## Calculated band gap and mean nearest-neighbour distance for films with (11-20) faces

For 13 films with (11-20) faces, the table gives the band gap and mean nearest-neighbour distance as calculated with PBEsol in VASP.

| crystal | crystal structure | film | band gap (eV) | mean nearest-neighbour distance (Å) |
|---|---|---|---|---|
| TiSiC2(11-20) | P3m1 | 8.1 Å | 0.98 | 1.877 |
| LiAg2BrCl2(11-20) | P3m1 | 3.8 Å | 2.60 | 2.393 |
| PbSbAsO6(11-20) | P312 | 7.7 Å | 2.50 | 1.900 |
| TaWN2(11-20) | P-6m2 | 4.3 Å | 0.00 | 2.091 |
| Pd2PtBi3(11-20) | R-3c | 11.2 Å | 0.00 | 2.782 |
| LuZnCuAs2(11-20) | P3m1 | 4.0 Å | 1.13 | 2.477 |
| ZnCuTe2(11-20) | P3m1 | 4.1 Å | 0.00 | 2.465 |
| MgBeSe2(11-20) | P3m1 | 9.7 Å | 2.91 | 2.283 |
| TiTaCN(11-20) | R3m | 6.1 Å | 0.00 | 2.050 |
| TiMoN2(11-20) | P-6m2 | 5.7 Å | 0.00 | 2.032 |
| HfTaCN(11-20) | R3m | 9.5 Å | 0.00 | 2.144 |
| Al2GaSb3(11-20) | P3m1 | 6.5 Å | 0.00 | 2.659 |
| B3SbAs2(11-20) | P3m1 | 7.0 Å | 0.27 | 2.064 |

Of all entries, Pd2PtBi3(11-20) shows the largest mean nearest-neighbour distance (2.782 Å), while TiSiC2(11-20) shows the smallest mean nearest-neighbour distance (1.877 Å). The band gap does not follow the mean nearest-neighbour distance in any clear way across these crystals.